# Crystals that contain chromium: elastic constant C11, volume per atom, bulk modulus and Poisson's ratio

The table below lists the elastic constant C11, volume per atom, bulk modulus and Poisson's ratio of 8 crystals that contain chromium, all calculated with PET-OMat-S in UPET.

| crystal | structure | C11 (GPa) | volume per atom (Å³) | bulk modulus (GPa) | Poisson's ratio |
|---|---|---|---|---|---|
| CrMoC2 | P6_3/mmc | 584 | 9.383 | 348.6 | 0.22 |
| NbCrN2 | P-6m2 | 460 | 9.733 | 263.6 | 0.24 |
| Ta2CrC3 | P-3m1 | 492 | 10.432 | 255.1 | 0.23 |
| Hf2CrN3 | I4/mmm | 441 | 10.956 | 237.6 | 0.27 |
| Cr2W2PN3 | P3m1 | 412 | 10.259 | 236.7 | 0.22 |
| TaCr4C5 | R-3m | 395 | 9.102 | 227.1 | 0.25 |
| Li2Cr3SO8 | R-3m | 198 | 10.380 | 120.4 | 0.27 |
| Li3CrS4 | P-43m | 28 | 25.969 | 12.0 | 0.34 |

Among these crystals, Li3CrS4 has the lowest bulk modulus, 12.0 GPa, while CrMoC2 has the highest bulk modulus, 348.6 GPa. If you compare two crystals from the table, the one with the higher elastic constant C11 usually also has the higher bulk modulus. The tendency does not hold for Ta2CrC3 and NbCrN2. The elastic constant C11 of Ta2CrC3 is higher, 492 GPa compared with 460 GPa, but its bulk modulus, 255.1 GPa, is lower than that of NbCrN2, 263.6 GPa. If we split the table into the 3 crystals that contain carbon and the rest, the mean bulk modulus comes out at 276.9 GPa and 174.1 GPa respectively.